On the birefringence, static permittivity and volume per atom of crystals of space group P-31m

The table lists the birefringence, static permittivity and volume per atom of 6 crystals of space group P-31m, calculated with PBE in VASP 6.6.1.

<table>
<tr><th>crystal</th><th>birefringence, extraordinary less ordinary index</th><th>static relative permittivity</th><th>volume per atom (Å³)</th></tr>
<tr><td>CaSb2O6</td><td>-0.2016</td><td>10</td><td>13.9</td></tr>
<tr><td>SrSb2O6</td><td>-0.1948</td><td>9</td><td>15.1</td></tr>
<tr><td>Li2HfF6</td><td>0.0093</td><td>10</td><td>11.4</td></tr>
<tr><td>Li2ZrF6</td><td>0.0118</td><td>10</td><td>11.5</td></tr>
<tr><td>PbSb2O6</td><td>-0.0505</td><td>17</td><td>15.3</td></tr>
<tr><td>PbAs2O6</td><td>-0.0155</td><td>19</td><td>13.2</td></tr>
</table>

For volume per atom, the extremes were PbSb2O6 at 15.3 Å³ and Li2HfF6 at 11.4 Å³. As a tendency, crystals with a larger volume per atom showed a lower birefringence. One exception was PbSb2O6: its volume per atom was larger than that of CaSb2O6 (15.3 Å³ against 13.9 Å³), yet its birefringence was higher (-0.0505 against -0.2016).